# Defect formation energy, outward shift of the neighbours and maximum shift of a host atom of point defects in crystals that contain vanadium

For each of 8 point defects in crystals that contain vanadium, the table shows the defect formation energy, outward shift of the neighbours and maximum shift of a host atom. These are calculated values (PBEsol, Quantum ESPRESSO 7.5).

```
crystal	crystal structure	defect	defect formation energy (eV)	mean outward shift of neighbours (Å)	max. shift of a host atom (Å)
YVO4	I4_1/amd	V-on-Y antisite, cell of 36 atoms	6.109	-0.1	0.5
V3Al3N8	Pm	N vacancy (site 5 of 8), cell of 27 atoms	2.643	0.0	0.2
V13Ni3	P4/mmm	Ni vacancy (site 2 of 3), cell of 31 atoms	2.334	-0.1	0.1
V2RuMo	Heusler	Ru vacancy, cell of 31 atoms	3.780	0.0	0.0
V2C	CdI2 type	V vacancy, cell of 26 atoms	4.799	0.0	0.0
VTlAgF6	F-43m	Tl vacancy, cell of 35 atoms	0.935	0.1	0.2
VMoN2	P-3m1	Mo-on-V antisite, cell of 36 atoms	1.514	0.0	0.0
V2CoO6	C2/m	O vacancy (site 2 of 3), cell of 26 atoms	3.965	0.6	0.6
```

The V-on-Y antisite in YVO4 has the highest defect formation energy in the table, at 6.109 eV. The Tl vacancy in VTlAgF6 has the lowest defect formation energy, at 0.935 eV. Sorting by defect formation energy leaves the outward shift of the neighbours scattered without a visible pattern.

These energies are for neutral defects, taking the pure elements as the source and sink of atoms.